### Nickel-doped crystals: density of states near the Fermi level, distance to the site's neighbours, change in volume per atom and substitution energy

The table below lists 16 nickel-doped crystals with their density of states near the Fermi level, distance to the site's neighbours, change in volume per atom and substitution energy, all calculated with HSE06 in the unnamed code.

\begin{tabular}{lrrrrrr}
\hline
crystal & crystal structure & defect & DOS within 0.4 eV of the Fermi level (states/eV per atom) & mean distance to neighbours (Å) & change in volume (\%) & substitution energy (eV) \\
\hline
InPd3 & I4/mmm & Ni-doped, cell of 32 atoms & 0.31 & 2.7895 & -0.779 & 0.867 \\
Sb & R-3m & Ni-doped, cell of 32 atoms & 0.27 & 2.7723 & -3.369 & 1.213 \\
MnPt3 & Cu3Au type & Ni-doped, cell of 32 atoms & 0.46 & 2.7354 & -0.586 & -0.106 \\
PtSn2 & fluorite & Ni-doped, cell of 24 atoms & 0.30 & 2.7272 & -1.286 & 1.116 \\
Pt2Si & P31m & Ni-doped, cell of 27 atoms & 0.14 & 2.7191 & -0.917 & 0.374 \\
Ti10Si3Ge3 & P-62m & Ni-doped, cell of 32 atoms & 0.46 & 2.7039 & -0.324 & 2.098 \\
Ir3W & P6\_3/mmc & Ni-doped, cell of 24 atoms & 0.44 & 2.6999 & -0.799 & 0.789 \\
CuSn & NiAs type & Ni-doped, cell of 32 atoms & 0.25 & 2.6081 & -1.002 & -0.632 \\
WSi2 & I4/mmm & Ni-doped, cell of 27 atoms & 0.10 & 2.5878 & -0.497 & 2.060 \\
Al3Cu2 & P-3m1 & Ni-doped, cell of 30 atoms & 0.22 & 2.5795 & -0.767 & -1.583 \\
TiAlCu2 & Heusler & Ni-doped, cell of 32 atoms & 0.30 & 2.5615 & -0.548 & -0.862 \\
Cu4Pd & C2/m & Ni-doped, cell of 30 atoms & 0.25 & 2.5600 & -1.321 & 0.905 \\
PdSe2 & Pa-3 & Ni-doped, cell of 24 atoms & 0.45 & 2.4740 & -1.875 & 0.291 \\
V5S4 & I4/m & Ni-doped, cell of 27 atoms & 0.35 & 2.4623 & 0.306 & 1.399 \\
CoSi2 & fluorite & Ni-doped, cell of 48 atoms & 0.30 & 2.2940 & 0.026 & 1.724 \\
WN & WC type & Ni-doped, cell of 36 atoms & 0.33 & 2.2689 & -0.305 & -1.801 \\
\hline
\end{tabular}

In this table, the density of states near the Fermi level and the change in volume per atom show no clear relation to each other. For these energies, the defects are neutral and the pure elements serve as the source and sink of atoms.